The following table gives mean nearest-neighbour distance and density for 20 crystals that contain tin. Each value is a calculated one. The method is rev-vdW-DF2, and the program is VASP.

| crystal | mean nearest-neighbour distance (Å) | density (g/cm³) |
|---|---|---|
| VGaSn2 (R3m) | 2.824 | 7.065 |
| Si3SnPbC3 (R3m) | 2.064 | 6.086 |
| SnTe2 (CdI2 type) | 3.070 | 6.612 |
| K2SnAs2S6 (P-3) | 2.482 | 3.181 |
| CdSn7O8 (Cm) | 2.170 | 6.402 |
| Pd4SnTe5Se5 (P3m1) | 2.697 | 7.521 |
| GeSn3AsS2Cl (Pm) | 2.591 | 5.008 |
| TiSnSe3S (Pm) | 2.538 | 5.127 |
| Mg4SnTeSe4 (R3m) | 2.797 | 4.763 |
| Sn2Te3Se (P-6m2) | 3.018 | 6.484 |
| ZnSn3O4 (R3m) | 2.153 | 5.931 |
| SnPbSe2 (Pmn2_1) | 2.829 | 7.097 |
| Sn2Te2C (I4/mmm) | 2.583 | 7.223 |
| CrSiSnO6 (R3) | 1.841 | 5.121 |
| Pt2SnSe4S2 (C2) | 2.485 | 7.142 |
| HfAg2SnO4 (Cm) | 2.208 | 9.014 |
| InSnSbTe4 (R3m) | 3.049 | 6.454 |
| Mg2CdSnSe4 (Pmm2) | 2.681 | 4.477 |
| CdSnTeSe (P4/nmm) | 2.967 | 6.568 |
| W3SnSeS7 (P3m1) | 2.472 | 6.976 |

The mean nearest-neighbour distance and the density appear unrelated in this table. The lowest density belongs to K2SnAs2S6 (3.181 g/cm³). The highest belongs to HfAg2SnO4 (9.014 g/cm³).